## Results for crystals that contain aluminium: elastic constant C44 and elastic constant C33

The elastic constant C44 and elastic constant C33 in the following table are calculated values. They were obtained with EAM in LAMMPS for 11 crystals that contain aluminium.

```
crystal              C44 (GPa)  C33 (GPa)
Al2Cu5Pt (R-3m)             26     194.86
Al3NiCuPt (P3m1)            11     181.95
Al4CoNi2Pt (I4/mmm)         58     174.59
AlCu3Pt (R3m)               25     174.15
Al2CoCu2 (R3m)              30     165.21
AlCuAu2 (I-4m2)             52     162.83
Al3Cu4Ag3 (P3m1)            26     158.74
Al2CuAg2 (R3m)              30     154.27
Al5Cu (R-3c)                27     123.66
TaAl10Cu (R-3)              17     116.40
Ti7Al4Ag3 (P4mm)            33      88.16
```

The highest elastic constant C33 in the table belongs to Al2Cu5Pt and the lowest elastic constant C33 to Ti7Al4Ag3. For these crystals, knowing the elastic constant C33 tells you little about the elastic constant C44. Among the crystals in the table, 4 contain platinum. Their mean elastic constant C33 is 181.39 GPa, compared with 138.47 GPa for all others. Al4CoNi2Pt and AlCu3Pt have nearly the same elastic constant C33 (174.59 GPa and 174.15 GPa), but their elastic constant C44 differs clearly: 58 GPa against 25 GPa.